**Calculated minimum direct gap and volume per atom of crystals that contain lead**

This table holds 8 crystals that contain lead. For each one it gives the minimum direct gap and volume per atom, as calculated with r2SCAN+D3(BJ) in VASP 6.6.1.

| crystal | structure | minimum direct gap (eV) | volume per atom (Å³) |
|---|---|---|---|
| SrPbF4 | P4/nmm | 4.7 | 15.90 |
| CaPbF4 | P4/nmm | 4.7 | 15.11 |
| Ba2PbO4 | Pbam | 2.1 | 17.71 |
| Si4PbC5 | P3m1 | 1.0 | 11.69 |
| SiPbO3 | cubic perovskite | 3.7 | 10.01 |
| PbO | P4/nmm | 2.7 | 19.82 |
| BaPbF4 | P4/nmm | 4.6 | 17.09 |
| PbI2 | P3m1 | 2.7 | 42.96 |

No clear pattern connects the volume per atom with the minimum direct gap in this table. Split the table in two. The 3 crystals that contain fluorine have a mean minimum direct gap of 4.7 eV. The remaining ones average 2.4 eV.